Calculations with PET-OMAD-S in UPET provide the Poisson's ratio, transverse speed of sound and longitudinal speed of sound of the 10 crystals of space group Cm that contain arsenic gathered in the table below. The mean atomic mass is listed alongside the calculated values, although it follows simply from the composition given by the formula.

| crystal | Poisson's ratio | mean atomic mass (u) | transverse speed of sound (km/s) | longitudinal speed of sound (km/s) |
|---|---|---|---|---|
| Mg6Sb3As | 0.3391 | 58.60 | 2.0 | 4.06 |
| Ga5AsP4 | 0.2544 | 54.74 | 3.2 | 5.50 |
| Al5AsP4 | 0.2789 | 33.37 | 3.9 | 7.12 |
| AlGaIn2Sb3As | 0.2926 | 95.82 | 2.1 | 3.83 |
| Ca2As5P | 0.2514 | 60.72 | 2.5 | 4.29 |
| In6SbAs5 | 0.2948 | 98.77 | 2.1 | 3.87 |
| Al6SbAs4P | 0.2718 | 51.19 | 3.1 | 5.59 |
| GaIn3AsN3 | 0.3274 | 66.39 | 2.4 | 4.81 |
| In5AsP4 | 0.2920 | 77.29 | 2.5 | 4.57 |
| AlGa3SbAs3 | 0.2566 | 72.83 | 2.6 | 4.61 |

Of the crystals listed, Al5AsP4 has the highest transverse speed of sound, 3.9 km/s, and Mg6Sb3As the lowest, at 2.0 km/s. A tendency can be seen between the two properties, in that a higher transverse speed of sound usually comes with a higher longitudinal speed of sound. The tendency does not hold everywhere. Compared with Mg6Sb3As, AlGaIn2Sb3As has the higher transverse speed of sound (2.1 km/s against 2.0 km/s) but a longitudinal speed of sound that is lower, 3.83 km/s against 4.06 km/s. The transverse speed of sound decreases throughout the series Al5AsP4 3.9 km/s, Ga5AsP4 3.2 km/s, In5AsP4 2.5 km/s, in which one element descends its group of the periodic table.